### Crystals of space group P31m that contain nitrogen compared by longitudinal speed of sound, Young's modulus and lattice parameter a

For 18 crystals of space group P31m that contain nitrogen, the table gives longitudinal speed of sound, Young's modulus and lattice parameter a. The values come from PBEsol calculations that I run in the unnamed code.

```json
[
  {"crystal": "B6PN5", "longitudinal speed of sound (km/s)": 14.6, "Young's modulus (GPa)": 687.22, "a (Å)": 4.614},
  {"crystal": "B6P5N", "longitudinal speed of sound (km/s)": 11.8, "Young's modulus (GPa)": 405.46, "a (Å)": 5.333},
  {"crystal": "AlGa5N6", "longitudinal speed of sound (km/s)": 7.7, "Young's modulus (GPa)": 274.31, "a (Å)": 5.490},
  {"crystal": "Al2Ga3InN6", "longitudinal speed of sound (km/s)": 7.6, "Young's modulus (GPa)": 253.01, "a (Å)": 5.569},
  {"crystal": "Al6PN5", "longitudinal speed of sound (km/s)": 9.8, "Young's modulus (GPa)": 242.32, "a (Å)": 5.605},
  {"crystal": "Al6AsN5", "longitudinal speed of sound (km/s)": 9.0, "Young's modulus (GPa)": 235.42, "a (Å)": 5.639},
  {"crystal": "Ga6PN5", "longitudinal speed of sound (km/s)": 7.0, "Young's modulus (GPa)": 229.25, "a (Å)": 5.701},
  {"crystal": "Zr2TiZn3N6", "longitudinal speed of sound (km/s)": 7.0, "Young's modulus (GPa)": 211.48, "a (Å)": 5.541},
  {"crystal": "Al2GaIn3N6", "longitudinal speed of sound (km/s)": 6.6, "Young's modulus (GPa)": 191.99, "a (Å)": 5.754},
  {"crystal": "AlGa2In3N6", "longitudinal speed of sound (km/s)": 6.4, "Young's modulus (GPa)": 188.48, "a (Å)": 5.781},
  {"crystal": "Sc3Al3Ga5BN12", "longitudinal speed of sound (km/s)": 7.8, "Young's modulus (GPa)": 183.73, "a (Å)": 5.513},
  {"crystal": "In5BN6", "longitudinal speed of sound (km/s)": 6.0, "Young's modulus (GPa)": 181.19, "a (Å)": 5.840},
  {"crystal": "Sc3Al3In5BN12", "longitudinal speed of sound (km/s)": 6.8, "Young's modulus (GPa)": 165.64, "a (Å)": 5.776},
  {"crystal": "ZrTi2Zn3N6", "longitudinal speed of sound (km/s)": 6.9, "Young's modulus (GPa)": 163.58, "a (Å)": 5.415},
  {"crystal": "Ga6P5N", "longitudinal speed of sound (km/s)": 6.2, "Young's modulus (GPa)": 142.09, "a (Å)": 6.444},
  {"crystal": "In6AsN5", "longitudinal speed of sound (km/s)": 5.1, "Young's modulus (GPa)": 120.06, "a (Å)": 6.329},
  {"crystal": "Ga6As5N", "longitudinal speed of sound (km/s)": 5.1, "Young's modulus (GPa)": 116.05, "a (Å)": 6.665},
  {"crystal": "Mg3Si2GeP3N3", "longitudinal speed of sound (km/s)": 7.0, "Young's modulus (GPa)": 110.08, "a (Å)": 6.080}
]
```

Crystals with a higher longitudinal speed of sound mostly have a higher Young's modulus as well, though not without exception. Against this tendency, Mg3Si2GeP3N3 has a higher longitudinal speed of sound than In5BN6 (7.0 km/s against 6.0 km/s) and yet a lower Young's modulus (110.08 GPa against 181.19 GPa). The crystals that contain boron (5 of them) have a mean Young's modulus of 324.65 GPa, the others one of 190.62 GPa. Take B6PN5 687.22 GPa, Al6PN5 242.32 GPa, Ga6PN5 229.25 GPa: one element moves down its group, and each step lowers the Young's modulus.